The table lists the density of states near the Fermi level, change in volume per atom and substitution energy of 18 point defects in crystals that contain silicon, calculated with PBE in the unnamed plane-wave code.

| crystal | crystal structure | defect | DOS within 0.4 eV of the Fermi level (states/eV per atom) | change in volume (%) | substitution energy (eV) |
|---|---|---|---|---|---|
| W2MoSi6 | Fmmm | Cr-doped, cell of 27 atoms | 0.1 | -1.2 | 0.2 |
| HfTiSi2 | P2_1/m | Nb-doped, cell of 32 atoms | 0.4 | -0.8 | 0.3 |
| SiGe6C | P3m1 | P-doped, cell of 32 atoms | 0.1 | -0.5 | 0.0 |
| WSiGe | Pmmn | Re-doped, cell of 24 atoms | 0.2 | -0.3 | 0.1 |
| Ti3NbSi8 | Cm | Mo-doped, cell of 24 atoms | 0.4 | 0.0 | 1.3 |
| Si3Ge2C | Cm | Al-doped, cell of 36 atoms | 0.1 | 0.1 | -0.2 |
| ZrTi3Si4 | Pm | Nb-doped, cell of 32 atoms | 0.4 | 0.2 | 0.3 |
| Si9C | I-4m2 | P-doped, cell of 50 atoms | 0.1 | 0.4 | 0.0 |
| TiNiSi2 | Pmmm | Zn-doped, cell of 32 atoms | 0.5 | 0.5 | 0.0 |
| Si3Ge5Sn2 | R3m | Sb-doped, cell of 30 atoms | 0.2 | 0.5 | 0.5 |
| ZrSi2 | Cmcm | Sn-doped, +1.2% biaxial strain in the (001) plane, cell of 30 atoms | 0.3 | 0.9 | 0.6 |
| NiPtSiGe | Pm | Ga-doped, cell of 32 atoms | 0.4 | 1.0 | 2.3 |
| NiSi | Pnma | As-doped, cell of 32 atoms | 0.3 | 1.1 | 0.7 |
| Ti2Si3Ge | C2 | Hf-doped, cell of 36 atoms | 0.4 | 1.2 | 0.3 |
| Ti3VSi2Ge2 | Pmmm | Sn-doped, cell of 32 atoms | 0.7 | 1.6 | 1.0 |
| Ta2SiGe | Imm2 | Bi-doped, cell of 32 atoms | 0.4 | 2.4 | 2.6 |
| CoSi | CsCl type | Ag-doped, cell of 32 atoms | 0.6 | 3.2 | 3.3 |
| TiCoSi | P-62m | Bi-doped, cell of 27 atoms | 0.8 | 4.0 | 3.0 |

Of all entries, Ag-doped CoSi has the highest substitution energy (3.3 eV) and Al-doped Si3Ge2C the lowest (-0.2 eV). Crystals with a higher substitution energy mostly have a larger change in volume per atom as well. The tendency does not hold for Mo-doped Ti3NbSi8 and Hf-doped Ti2Si3Ge. Although the substitution energy of Mo-doped Ti3NbSi8, 1.3 eV, is higher than that of Hf-doped Ti2Si3Ge, 0.3 eV, its change in volume per atom of 0.0 % is smaller than the 1.2 % of Hf-doped Ti2Si3Ge. Cr-doped W2MoSi6 compared with Al-doped Si3Ge2C gives a second exception. Its substitution energy is higher (0.2 eV against -0.2 eV), and its change in volume per atom is nevertheless smaller (-1.2 % against 0.1 %). Averaged over the 3 crystals that contain carbon, the substitution energy is -0.1 eV. For the rest it is 1.1 eV. The energies listed are for neutral defects. The pure elements serve as the source and sink of exchanged atoms.